## Calculated effective hole mass and band gap of crystals of space group Pmm2 that contain antimony

The table below lists the effective hole mass and band gap of 6 crystals of space group Pmm2 that contain antimony, calculated with PBE in GPAW 26.7.0. The crystal structures had been relaxed with PBEsol before these calculations.

| crystal | hole mass (mₑ) | band gap (eV) |
|---|---|---|
| Ta3SbO10 | 2.1 | 1.36 |
| Al5InSb6 | 0.2 | 1.07 |
| ScAl2InSb4 | 0.3 | 0.72 |
| Al3GaSb2As2 | 0.2 | 0.55 |
| Al3InSb2As2 | 0.1 | 0.45 |
| Ga8SbAs6P | 0.1 | 0.42 |

At 1.36 eV, the band gap of Ta3SbO10 is the largest listed here. The smallest value, 0.42 eV, is that of Ga8SbAs6P. The band gap and the effective hole mass tend to rise together: a larger band gap usually comes with a larger effective hole mass. Not every pair follows the pattern. For Al5InSb6 and ScAl2InSb4, the band gaps are 1.07 eV and 0.72 eV, so Al5InSb6 has the larger band gap, yet the effective hole masses are 0.2 mₑ and 0.3 mₑ, and the effective hole mass of Al5InSb6 is the smaller one. Among the 3 crystals that contain arsenic, the band gap averages 0.47 eV, while the others average 1.05 eV.